For 7 crystals of space group Amm2 that contain oxygen, we calculated the band gaps with PBE, using GPAW. The results are collected in the table. Before these calculations, the structures had been relaxed with another method, PBEsol. Unlike the other columns, the mean atomic mass comes straight from the formula and not from the calculations.

```
crystal    mean atomic mass (u)  band gap (eV)
KHf2BiO6                  70.11           3.62
Li4TeSeO8                 25.88           2.56
KScTi2O6                  27.58           2.47
KYTi2O6                   31.97           2.22
KLaTi2O6                  36.97           1.95
W3TeO12                   54.44           1.41
KInCu2O4                  43.13           0.00
```

The largest band gap in the table belongs to KHf2BiO6 and the smallest band gap to KInCu2O4. In this table, the mean atomic mass and the band gap show no clear relation. As a rule, PBE gives band gaps smaller than those found in measurements.